**Calculated values of minimum direct gap and maximum zone-centre phonon frequency without LO shift: crystals of space group C2 that contain oxygen**

Listed here are 8 crystals of space group C2 that contain oxygen together with their minimum direct gap and maximum zone-centre phonon frequency without LO shift, as calculated in the unnamed plane-wave code at the PBE+D3(BJ) level.

```
crystal,minimum direct gap (eV),"max. phonon at Γ, no LO shift (cm⁻¹)"
Bi4Se3O3,0.8,404.7
Sb4S3O3,1.8,571.9
NbI2O,0.8,415.8
KCuH2O2,2.4,3550.2
Bi4S3O3,1.2,412.1
As4S3O3,2.3,670.9
P4S3O3,2.3,777.5
KLiH2O2,3.5,3700.2
```

Of the crystals listed, KLiH2O2 has the highest maximum zone-centre phonon frequency without LO shift (3700.2 cm⁻¹) and Bi4Se3O3 the lowest (404.7 cm⁻¹). Where the minimum direct gap is larger, the maximum zone-centre phonon frequency without LO shift is usually higher too, although the relation is not strict.

Bi4S3O3 does not follow this pattern: its minimum direct gap is larger than that of NbI2O (1.2 eV against 0.8 eV), yet its maximum zone-centre phonon frequency without LO shift is lower (412.1 cm⁻¹ against 415.8 cm⁻¹). Moving one element down its group gives the series P4S3O3 777.5 cm⁻¹, As4S3O3 670.9 cm⁻¹, Sb4S3O3 571.9 cm⁻¹, Bi4S3O3 412.1 cm⁻¹. The maximum zone-centre phonon frequency without LO shift goes down at each step.